We ran PBEsol calculations in GPAW 26.7.0 on 9 crystals of three elements and collected their mean nearest-neighbour distance, formation energy and density in the table below. We list the mean atomic mass for reference only, since it comes from the formula and not from the calculations.

```
crystal,mean atomic mass (u),mean nearest-neighbour distance (Å),formation energy (eV/atom),density (g/cm³)
Ga4PN3 (P-43m),44.0,2.054,-0.2931,5.301
GaIn4As5 (Imm2),90.4,2.565,-0.2152,5.556
Ga2AsN (P-4m2),57.1,2.180,-0.1683,5.699
WTeO6 (P4/mmm),50.9,1.888,-1.4865,6.271
Ti3W2Si3 (P6_3/mcm),74.4,2.534,-0.6304,8.278
NiPdGe2 (Pmn2_1),77.6,2.406,-0.4085,8.852
YInPt (P-62m),132.9,2.846,-1.0303,10.497
WSiGe (Pmmn),94.9,2.624,-0.2269,11.115
Ta2NbN3 (P-3m1),82.8,2.214,-1.1572,12.967
```

There is a rough trend in the table: a higher mean atomic mass mostly comes with a larger mean nearest-neighbour distance. An exception to watch for is Ta2NbN3. Its mean atomic mass of 82.8 u is above the 74.4 u of Ti3W2Si3, and still its mean nearest-neighbour distance (2.214 Å) is smaller than that of Ti3W2Si3 (2.534 Å). No crystal in the table has a mean nearest-neighbour distance above that of YInPt (2.846 Å) or below that of WTeO6 (1.888 Å).